This table records the density of states near the Fermi level, mean nearest-neighbour distance, work function and surface energy obtained for 6 films with (110) faces that contain indium. All values were calculated with r2SCAN in the unnamed code.

```
crystal	crystal structure	film	DOS within 0.2 eV of the Fermi level (states/eV per atom)	mean nearest-neighbour distance (Å)	work function (eV)	surface energy (J/m²)
InAu3Sb2(110)	I4/mmm	11.2 Å	0.44	2.76	4.7	0.464
Nb8In(110)	I4/mmm	20.8 Å	1.05	2.81	4.5	2.578
GaIn(110)	CsCl type	7.5 Å	0.45	3.05	4.1	0.346
In(110)	I4/mmm	14.6 Å	0.37	3.25	4.0	0.355
Zr3AlIn2(110)	P4/mmm	8.7 Å	0.94	3.01	3.9	1.417
La2GaIn(110)	P4/mmm	10.7 Å	0.83	3.28	2.9	0.857
```

Of all entries, the density of states near the Fermi level of Nb8In(110) was highest (1.05 states/eV per atom), and that of In(110) was lowest (0.37 states/eV per atom). As a tendency, the density of states near the Fermi level was higher for crystals with a higher surface energy. InAu3Sb2(110) and GaIn(110) did not follow this tendency. InAu3Sb2(110) had the higher surface energy of the two (0.464 J/m² against 0.346 J/m²), but its density of states near the Fermi level of 0.44 states/eV per atom was lower than the 0.45 states/eV per atom of GaIn(110).